**Volume per atom and maximum zone-centre phonon frequency without LO shift calculated for crystals of three elements**

Using UPET with PET-OMat-S, we computed the volume per atom and maximum zone-centre phonon frequency without LO shift of 10 crystals of three elements, and the table reports the results.

| crystal | structure | volume per atom (Å³) | max. phonon at Γ, no LO shift (cm⁻¹) |
|---|---|---|---|
| BaPtS3 | P6_3/mmc | 24.467 | 351 |
| HfTi3C4 | C2/m | 10.834 | 701 |
| SnSO | P4/nmm | 16.466 | 590 |
| Ru6GeSn | R-3m | 14.951 | 287 |
| ZnTlPt2 | P4/mmm | 17.241 | 193 |
| CsYZn8 | C2/m | 24.783 | 195 |
| HfTi7Si8 | Pm | 15.256 | 446 |
| ZrVHg | I4mm | 19.122 | 227 |
| HfTiB2 | Pmn2_1 | 11.857 | 718 |
| MgCdTe2 | P-4m2 | 35.419 | 246 |

Of all entries, HfTiB2 shows the highest maximum zone-centre phonon frequency without LO shift and ZnTlPt2 the lowest, at 718 cm⁻¹ and 193 cm⁻¹ respectively. As a rule, though not without exceptions, the crystals with the higher maximum zone-centre phonon frequencies without LO shift show the smaller volumes per atom. MgCdTe2 runs against this trend. Its maximum zone-centre phonon frequency without LO shift is higher than that of ZnTlPt2 (246 cm⁻¹ against 193 cm⁻¹), yet its volume per atom is larger (35.419 Å³ against 17.241 Å³). A further exception is found for SnSO and Ru6GeSn: SnSO has the higher maximum zone-centre phonon frequency without LO shift (590 cm⁻¹ against 287 cm⁻¹), yet its volume per atom of 16.466 Å³ is larger than the value of 14.951 Å³ for Ru6GeSn. The 3 crystals that contain hafnium have a mean maximum zone-centre phonon frequency without LO shift of 622 cm⁻¹, the others one of 298 cm⁻¹.